### Calculated outward shift of the neighbours, defect formation energy and maximum shift of a host atom of point defects in crystals that contain tellurium

This table holds 10 point defects in crystals that contain tellurium. For each one it gives the outward shift of the neighbours, defect formation energy and maximum shift of a host atom, as calculated with PET-OMat-S in UPET.

| crystal | crystal structure | defect | mean outward shift of neighbours (Å) | defect formation energy (eV) | max. shift of a host atom (Å) |
|---|---|---|---|---|---|
| InBi2SbTe6 | – | Sb-on-Bi antisite (site 1 of 2), sheet, cell of 20 atoms | -0.059 | 0.210 | 0.1 |
| Bi3SbTe6 | – | Sb-on-Bi antisite (site 3 of 3), sheet, cell of 20 atoms | -0.056 | 0.245 | 0.1 |
| Zn2Cd2Te3Se | Pmm2 | Te-on-Se antisite, cell of 32 atoms | 0.135 | 0.361 | 0.1 |
| Cr2TeSe | P-3m1 | Te-on-Se antisite, cell of 32 atoms | 0.086 | 0.449 | 0.1 |
| HgCdTe2 | P3m1 | Hg-on-Cd antisite, cell of 36 atoms | 0.008 | 0.609 | 0.0 |
| Cu2SiTe3 | Imm2 | Si-on-Te antisite (next to 2 Cu and 2 Si), cell of 30 atoms | -0.248 | 1.002 | 0.3 |
| Cd3Te2Se | C2 | Te-on-Cd antisite (next to 2 Se and 2 Te), cell of 24 atoms | 0.254 | 1.753 | 1.1 |
| PtTeSe | P3m1 | Se-on-Pt antisite, cell of 27 atoms | 0.167 | 1.788 | 0.2 |
| Pb7TeSe5S | R3m | Se vacancy (site 2 of 5), cell of 41 atoms | 0.185 | 2.026 | 0.2 |
| PtTe2 | CdI2 type | Te-on-Pt antisite, cell of 27 atoms | 0.279 | 2.583 | 0.3 |

The table shows a trend. When the outward shift of the neighbours is larger, the defect formation energy is mostly higher too. The Si-on-Te antisite in Cu2SiTe3 and the Te-on-Se antisite in Zn2Cd2Te3Se are a counterexample. With 0.135 Å against -0.248 Å, the Te-on-Se antisite in Zn2Cd2Te3Se has the larger outward shift of the neighbours. But its defect formation energy is lower: 0.361 eV, against 1.002 eV for the Si-on-Te antisite in Cu2SiTe3.

Group the crystals that contain selenium. There are 5 of them, with a mean outward shift of the neighbours of 0.165 Å. The others average -0.015 Å. The Te-on-Pt antisite in PtTe2 has the largest outward shift of the neighbours in the table, 0.279 Å. The Si-on-Te antisite in Cu2SiTe3 has the smallest, -0.248 Å. All defects here carry no charge. The energies assume that atoms are exchanged with the pure elements.